The table below lists the defect formation energy and maximum shift of a host atom of 14 point defects in crystals that contain chlorine, all calculated with SevenNet-l3i5 in SevenNet.

```
crystal,crystal structure,defect,defect formation energy (eV),max. shift of a host atom (Å)
Na3I2Cl,P-3m1,"Na interstitial, cell of 25 atoms",-0.206,0.4
CaClF,–,"F vacancy (site 1 of 3), sheet, cell of 35 atoms",4.460,0.4
KNaCl2,R-3m,"Na vacancy, cell of 27 atoms",3.621,0.3
Li4BrCl3,R-3m,"Li vacancy (next to 6 Cl), cell of 31 atoms",3.494,0.2
TlCl,rock salt,"Cl interstitial, cell of 33 atoms",-0.227,0.6
CsCl,CsCl type,"Cs vacancy, cell of 31 atoms",-0.677,0.2
LiCl,Immm,"Cl vacancy, +1.6% biaxial strain in the (110) plane, cell of 31 atoms",2.901,0.2
Cs2Tl2Cl3F3,R3m,"Cl vacancy, cell of 29 atoms",1.120,0.9
MgH4Cl2O2,C2/m,"O vacancy, cell of 35 atoms",3.531,0.7
CsMgCl3,P6_3/mmc,"Mg vacancy, cell of 29 atoms",6.427,0.3
K2NaCl3,P-3m1,"Cl vacancy (next to 3 K and 3 Na), −1.2% biaxial strain in the (0001) plane, cell of 23 atoms",2.616,0.2
CsK3Cl4,Pm-3m,"Cl vacancy (next to 6 K), cell of 31 atoms",2.657,0.2
PbClF,P4/nmm,"Pb vacancy, cell of 23 atoms",5.230,0.3
Cs4TiGeCl12,R-3m,"O interstitial, cell of 37 atoms",0.441,1.1
```

The Mg vacancy in CsMgCl3 stands out with the highest defect formation energy in the table (6.427 eV), and the Cs vacancy in CsCl has the lowest defect formation energy (-0.677 eV). We see no clear connection between the maximum shift of a host atom and the defect formation energy across these crystals.